## Computed density and band gap of crystals of space group C2/m

Listed below are the density and band gap of 13 crystals of space group C2/m. The values were calculated with CP2K at the PBE+D4 level.

<table>
<tr><th>crystal</th><th>density (g/cm³)</th><th>band gap (eV)</th></tr>
<tr><td>In3Au5O4</td><td>9.8</td><td>0.000</td></tr>
<tr><td>GaBiO3</td><td>8.0</td><td>1.668</td></tr>
<tr><td>InCuTe2</td><td>7.3</td><td>0.000</td></tr>
<tr><td>AlAg</td><td>6.8</td><td>0.000</td></tr>
<tr><td>GaInO3</td><td>6.1</td><td>1.456</td></tr>
<tr><td>In3Cu5O4</td><td>6.0</td><td>0.000</td></tr>
<tr><td>AuBiCl4</td><td>5.3</td><td>1.087</td></tr>
<tr><td>Mg3Zn2O5</td><td>4.8</td><td>2.279</td></tr>
<tr><td>Sb2S3</td><td>4.7</td><td>0.516</td></tr>
<tr><td>CuBiCl4</td><td>4.5</td><td>0.691</td></tr>
<tr><td>K4LiInF8</td><td>3.0</td><td>3.905</td></tr>
<tr><td>K4LiAlF8</td><td>2.7</td><td>5.823</td></tr>
<tr><td>CaMgCl4</td><td>2.3</td><td>4.757</td></tr>
</table>

The highest density is found for In3Au5O4 (9.8 g/cm³), the lowest for CaMgCl4 (2.3 g/cm³). A larger band gap is generally accompanied by a lower density, although the trend is not strict. One counterexample is found in GaBiO3, whose band gap is larger than that of In3Cu5O4 (1.668 eV against 0.000 eV) while its density is higher (8.0 g/cm³ against 6.0 g/cm³).